The densities of states near the Fermi level shown for these 9 crystals of space group C2/m come from LDA calculations run in CP2K 2026.2. Relaxation of the crystal structures was done first, with PBE. Mean atomic masses come from the chemical formulas, not from the calculations.

| crystal | DOS within 0.2 eV of the Fermi level (states/eV per atom) | mean atomic mass (u) |
|---|---|---|
| TiAl6Mo | 0.26 | 38.21 |
| AlIn6 | 0.45 | 102.27 |
| Cr3Se4 | 0.33 | 67.41 |
| Al5In | 0.42 | 41.62 |
| ZnCu2 | 0.27 | 64.16 |
| In2Cu | 0.35 | 97.73 |
| NiCu6 | 0.43 | 62.85 |
| Fe5Ni2 | 0.92 | 56.66 |
| Ga2Ni3Sn2 | 0.35 | 78.99 |

Fe5Ni2 has the highest density of states near the Fermi level in the table (0.92 states/eV per atom). The lowest belongs to TiAl6Mo (0.26 states/eV per atom). Sorting the table by density of states near the Fermi level leaves the mean atomic mass without a clear pattern.